**Densities of states near the Fermi level in a set of crystals that contain gallium**

I calculated the densities of states near the Fermi level of 6 crystals that contain gallium with revPBE in VASP and list the results in the table below. Before these calculations, I relaxed the crystal structures with a different method, PBE. The mean atomic mass in the table is not a result of the calculations but follows directly from each formula.

| crystal | structure | mean atomic mass (u) | DOS within 0.2 eV of the Fermi level (states/eV per atom) |
|---|---|---|---|
| Nb6GaPb | Pm-3 | 104 | 1.51 |
| Ti6GaPb | Pm-3 | 71 | 1.43 |
| Ta6GaPb | Pm-3 | 170 | 1.39 |
| Hf6GaPb | Pm-3 | 168 | 1.04 |
| Cr6GaPb | Pm-3 | 74 | 0.83 |
| MnGa2Mo | P2_1/m | 73 | 0.59 |

I find the highest density of states near the Fermi level for Nb6GaPb and the lowest for MnGa2Mo, at 1.51 states/eV per atom and 0.59 states/eV per atom respectively. Sorting the crystals by mean atomic mass reveals no clear pattern in the density of states near the Fermi level.